For 13 crystals of space group P-4m2 that contain carbon, density and volume per atom were calculated with r2SCAN using VASP 6.6.1. The results are given below. The column for mean atomic mass is computed from the formula alone.

| crystal | mean atomic mass (u) | density (g/cm³) | volume per atom (Å³) |
|---|---|---|---|
| Al2CS | 25 | 2.684 | 15.163 |
| Si2GeC | 35 | 3.858 | 15.151 |
| Sr3Sc3In2C2 | 65 | 4.384 | 24.675 |
| NbSiC2 | 36 | 4.867 | 12.370 |
| GeSnC14 | 22 | 4.868 | 7.665 |
| Ca3Zr3In2C2 | 65 | 4.995 | 21.529 |
| GeC3 | 27 | 5.239 | 8.610 |
| Sr3Zr3In2C2 | 79 | 5.494 | 23.884 |
| Ba3Zr3In2C2 | 94 | 6.001 | 25.991 |
| SnC3 | 39 | 6.223 | 10.323 |
| Mg2Co3Ni3C2 | 43 | 6.658 | 10.612 |
| TaSiC2 | 58 | 7.827 | 12.361 |
| GePb4C3 | 117 | 8.918 | 21.819 |

Mean atomic mass and volume per atom tend to move together here. Crystals with a higher mean atomic mass mostly show a larger volume per atom. Compared with Al2CS, SnC3 has a higher mean atomic mass (39 u against 25 u) but a smaller volume per atom (10.323 Å³ against 15.163 Å³), contrary to the tendency. The mean volume per atom is 24.020 Å³ among the 4 crystals that contain indium and 12.675 Å³ among the rest.